# Computed mean nearest-neighbour distance, band gap and effective hole mass of crystals of space group I-42m

The table lists 11 crystals of space group I-42m. For each, it gives the mean nearest-neighbour distance, band gap and effective hole mass. The values were calculated with PBEsol in GPAW.

\begin{tabular}{lrrr}
\hline
crystal & mean nearest-neighbour distance (Å) & band gap (eV) & hole mass (mₑ) \\
\hline
Na2SrGeS4 & 2.446 & 2.428 & 1.23 \\
Al4SbAs2P & 2.436 & 1.093 & 0.25 \\
Cd4TeSeS2 & 2.583 & 0.592 & 0.18 \\
Na2CdSiS4 & 2.334 & 1.800 & 1.27 \\
AlCd2AgTe4 & 2.689 & 0.873 & 0.22 \\
KAg2PS4 & 2.315 & 1.136 & 0.55 \\
Mg4Te3Se & 2.663 & 2.199 & 0.43 \\
Zr2HfTiO8 & 1.976 & 3.429 & 1.58 \\
Mg2AlCuSe4 & 2.450 & 1.370 & 0.60 \\
LiMg2AlSe4 & 2.462 & 2.732 & 0.61 \\
Zr3TiO8 & 1.977 & 3.393 & 1.58 \\
\hline
\end{tabular}

AlCd2AgTe4 had the largest mean nearest-neighbour distance in the table, 2.689 Å. Zr2HfTiO8 had the smallest, 1.976 Å. Mean nearest-neighbour distance and effective hole mass tended to move in opposite directions. A larger mean nearest-neighbour distance usually came with a smaller effective hole mass. An exception appeared with Na2SrGeS4. Its mean nearest-neighbour distance of 2.446 Å exceeded the 2.315 Å of KAg2PS4. Its effective hole mass of 1.23 mₑ was nonetheless larger than that of KAg2PS4, which was 0.55 mₑ. The same happened with LiMg2AlSe4 and Al4SbAs2P. LiMg2AlSe4 had a larger mean nearest-neighbour distance (2.462 Å for LiMg2AlSe4, 2.436 Å for Al4SbAs2P). But its effective hole mass was larger, at 0.61 mₑ compared with 0.25 mₑ. Na2SrGeS4 and Mg2AlCuSe4 had nearly the same mean nearest-neighbour distance, 2.446 Å and 2.450 Å. Their effective hole mass differed clearly: 1.23 mₑ against 0.60 mₑ.